### Mean nearest-neighbour distance and surface energy of films that contain nitrogen

Table 1 gives calculated values of mean nearest-neighbour distance and surface energy for 7 films that contain nitrogen. The calculations used MACE-MPA-0+D3(BJ) and were run in MACE 0.3.16.

```
crystal,crystal structure,film,mean nearest-neighbour distance (Å),surface energy (J/m²)
Ge3N4(0001),P6_3/m,4.7 Å,1.799,2.01
SrLi4N2(110),I4_1/amd,4.0 Å,1.968,1.65
GaInN2(11-20),R3m,8.5 Å,1.964,1.54
ZnGeN2(11-20),R3m,9.5 Å,1.864,1.38
Al2In2PN3(010),Cm,8.8 Å,1.982,1.32
InN(11-20),wurtzite,3.6 Å,2.082,1.31
In3AsPN(010),Cm,8.1 Å,2.278,0.73
```

In3AsPN(010) shows the largest mean nearest-neighbour distance in the table, with 2.278 Å. Ge3N4(0001) lies at the other end, with 1.799 Å. In most cases, a larger mean nearest-neighbour distance goes with a lower surface energy. The trend does not hold for SrLi4N2(110) relative to ZnGeN2(11-20). The mean nearest-neighbour distance is larger for SrLi4N2(110) (1.968 Å) than for ZnGeN2(11-20) (1.864 Å). The surface energy of SrLi4N2(110) (1.65 J/m²) is nonetheless higher than that of ZnGeN2(11-20) (1.38 J/m²).